Calculated with PBE in SIESTA 5.4.2, the maximum atomic spin moment and maximum gap near the Fermi level of 9 point defects in crystals that contain manganese are collected in the table below. Before these calculations, all structures had been relaxed with PBEsol.

| crystal | crystal structure | defect | max. spin moment of an atom (μB) | max. gap near the Fermi level (eV) |
|---|---|---|---|---|
| Mn2TeSe | R-3m | Se vacancy, cell of 27 atoms | 4.138 | 0.3 |
| MgMn3Te4 | P-4m2 | Mn vacancy (site 1 of 2), cell of 31 atoms | 4.308 | 1.0 |
| Mn3Zn2O8 | P6_3mc | Zn interstitial, cell of 27 atoms | 2.433 | 0.4 |
| MnF2 | P4_2/mnm | Fe-doped, cell of 24 atoms | 4.571 | 1.3 |
| TiMnO3 | R-3 | In-doped, cell of 40 atoms | 4.315 | 0.9 |
| MnHO2 | P2_1/c | 12.5% Zn | 3.710 | 0.3 |
| MnAlInO4 | Imma | O vacancy (next to 2 Al, 1 In and 1 Mn), cell of 27 atoms | 4.578 | 1.2 |
| Mn2In2O7 | Fd-3m | Mn vacancy, cell of 43 atoms | 2.759 | 0.3 |
| MnZnSe2 | R3m | Se vacancy (next to 3 Mn and 1 Zn), cell of 27 atoms | 4.729 | 0.5 |

The maximum gap near the Fermi level and the maximum atomic spin moment mostly rise together across the table. Compare the Mn vacancy in MgMn3Te4 with the Se vacancy in MnZnSe2: the maximum gap near the Fermi level is 1.0 eV against 0.5 eV, while the maximum atomic spin moment is 4.308 μB against 4.729 μB, so the Mn vacancy in MgMn3Te4 has the smaller maximum atomic spin moment despite the larger maximum gap near the Fermi level.